Lattice parameter a, density of states near the Fermi level and density across crystals of space group P-6m2 that contain bismuth

This table gives lattice parameter a, density of states near the Fermi level and density for 6 crystals of space group P-6m2 that contain bismuth. Calculations done in the unnamed plane-wave code at the r2SCAN level.

```
crystal     a (Å)  DOS within 0.2 eV of the Fermi level (states/eV per atom)  density (g/cm³)
Ni3CuBi2   4.4760                                                       0.61             11.5
Eu3BiP     4.9802                                                       0.55              5.8
K3Au3Bi2   5.3412                                                       0.31              7.8
TlBiS2     3.9346                                                       0.23              6.5
Hf4BiAsP2  3.7701                                                       0.22             11.0
InBiS2     3.8733                                                       0.18              5.6
```

Sorting by density of states near the Fermi level roughly sorts by lattice parameter a too. A higher density of states near the Fermi level mostly goes with a larger lattice parameter a. Ni3CuBi2 is an exception with respect to K3Au3Bi2. Its density of states near the Fermi level is higher (0.61 states/eV per atom against 0.31 states/eV per atom), but its lattice parameter a is smaller (4.4760 Å against 5.3412 Å). For density of states near the Fermi level, Ni3CuBi2 is at the top with 0.61 states/eV per atom and InBiS2 at the bottom with 0.18 states/eV per atom.